# Calculated change in volume per atom and distance to the site's neighbours for point defects in crystals that contain selenium

The table lists 14 point defects in crystals that contain selenium with their change in volume per atom and distance to the site's neighbours. Every value comes from my SevenNet-l3i5+D3(BJ) calculations in SevenNet 0.13.0.

| crystal | crystal structure | defect | change in volume (%) | mean distance to neighbours (Å) |
|---|---|---|---|---|
| SbSeI | Pnma | 25% Pb | -0.09 | 3.0699 |
| In4Se3S | P3m1 | 8.33% Br | 0.34 | 2.8540 |
| WTeSe | P3m1 | 8.33% Bi | 0.53 | 2.8366 |
| GaIn3Se2S2 | Pm | 12.5% Br | 0.34 | 2.8143 |
| GaInSe2 | P-3m1 | 12.5% Pb, −1.2% biaxial strain in the (0001) plane | 0.81 | 2.7683 |
| Bi3TeSe2 | P-3m1 | 8.33% P | -1.14 | 2.7389 |
| Mo4Te4Se3S | P3m1 | I-doped, cell of 36 atoms | 0.73 | 2.7270 |
| GaCuSe2 | I-42d | 6.25% Tl | 1.02 | 2.6667 |
| TaInSe2S2 | Pm | Sn-doped, cell of 24 atoms | 0.73 | 2.6431 |
| WSeS | P-6m2 | Br-doped, cell of 48 atoms | 0.20 | 2.5828 |
| MoTeSe | P6_3mc | Cl-doped, +1% biaxial strain in the (0001) plane, cell of 24 atoms | 0.07 | 2.5534 |
| Ga4TeSe3 | P6_3mc | 4.17% Ge | -0.12 | 2.5145 |
| SiSe2 | Ibam | 6.25% Cl | 2.29 | 2.2619 |
| Sn2SeS3 | P3m1 | N-doped, cell of 36 atoms | -2.60 | 2.1588 |

The spread in change in volume per atom is set by SiSe2 with 6.25% Cl, at 2.29 %, and N-doped Sn2SeS3, at -2.60 %. I can't find any clear relation between distance to the site's neighbours and change in volume per atom in this table.